## Minimum direct gap, formation energy and volume per atom of crystals that contain cadmium

The table lists minimum direct gap, formation energy and volume per atom for 12 crystals that contain cadmium, calculated with LDA in CP2K. The mean atomic mass is taken from the formula, not computed.

\begin{tabular}{lrrrr}
\hline
crystal & mean atomic mass (u) & minimum direct gap (eV) & formation energy (eV/atom) & volume per atom (Å³) \\
\hline
MgCdCl4 (C2/m) & 46.4 & 3.73 & -1.6341 & 22.24 \\
CdCl2 (R-3m) & 61.1 & 3.29 & -1.2548 & 23.44 \\
MgCdI2Br2 (Pmm2) & 91.7 & 2.12 & -1.2227 & 33.94 \\
CdGe2I6 (P-3m1) & 113.2 & 1.95 & -0.7739 & 33.90 \\
Zn3CdS4 (P-4m2) & 54.6 & 1.59 & -0.8620 & 20.01 \\
CdSnO3 (R-3) & 55.8 & 1.29 & -1.6043 & 12.63 \\
Cd2Sn3O8 (C2/m) & 54.5 & 1.21 & -1.6211 & 13.21 \\
CdSnH2O4 (Pm) & 37.1 & 1.15 & -1.5436 & 9.70 \\
Sc2CdS4 (spinel) & 47.2 & 0.66 & -1.7494 & 21.18 \\
Zn3Cd2Se5 (R3m) & 81.6 & 0.61 & -0.5973 & 23.99 \\
Cd3HgS4 (P-4m2) & 83.3 & 0.43 & -0.5680 & 24.49 \\
Cd6Te5Se (P3m1) & 116.0 & 0.34 & -0.3881 & 32.51 \\
\hline
\end{tabular}

MgCdI2Br2 has the largest volume per atom in the table (33.94 Å³), and CdSnH2O4 has the smallest volume per atom (9.70 Å³). A higher mean atomic mass generally goes with a larger volume per atom here, though not in every case. An exception: CdSnO3 has a higher mean atomic mass than MgCdCl4 (55.8 u against 46.4 u), yet its volume per atom is smaller (12.63 Å³ against 22.24 Å³).